**Calculated maximum atomic spin moment, density of states near the Fermi level and work function for films with (111) faces**

We calculated maximum atomic spin moment, density of states near the Fermi level and work function for 8 films with (111) faces. All values come from PBE calculations carried out in SIESTA. The geometries of the crystals come from an earlier relaxation with PBEsol.

| crystal | crystal structure | film | max. spin moment of an atom (μB) | DOS within 0.2 eV of the Fermi level (states/eV per atom) | work function (eV) |
|---|---|---|---|---|---|
| Fe(111) | bcc | 7.2 Å | 3.0 | 1.07 | 3.594 |
| GaFe3(111) | Cu3Au type | 4.2 Å | 2.5 | 1.11 | 4.614 |
| Mn3Ge(111) | Cu3Au type | 6.2 Å | 2.3 | 1.26 | 4.309 |
| Fe3Pt3Ge2(111) | – | 8 Å, Pt at the surface | 2.3 | 0.64 | 4.882 |
| Co3Au(111) | Cu3Au type | 6.3 Å | 1.8 | 0.84 | 4.790 |
| VPt3(111) | Cu3Au type | 8.9 Å | 1.4 | 1.17 | 5.206 |
| Co3Mo(111) | Cu3Au type | 4.1 Å | 0.9 | 1.26 | 4.759 |
| Cs2IrCl6(111) | Fm-3m | 11.7 Å | 0.6 | 0.77 | 5.516 |

On the whole, work function and maximum atomic spin moment move in opposite directions here: where the work function is larger, the maximum atomic spin moment is mostly smaller. A departure from this pattern is seen for Fe3Pt3Ge2(111) and Co3Mo(111). Their work functions are 4.882 eV and 4.759 eV, so Fe3Pt3Ge2(111) has the larger work function, but the maximum atomic spin moments are 2.3 μB and 0.9 μB, so the maximum atomic spin moment of Fe3Pt3Ge2(111) is larger.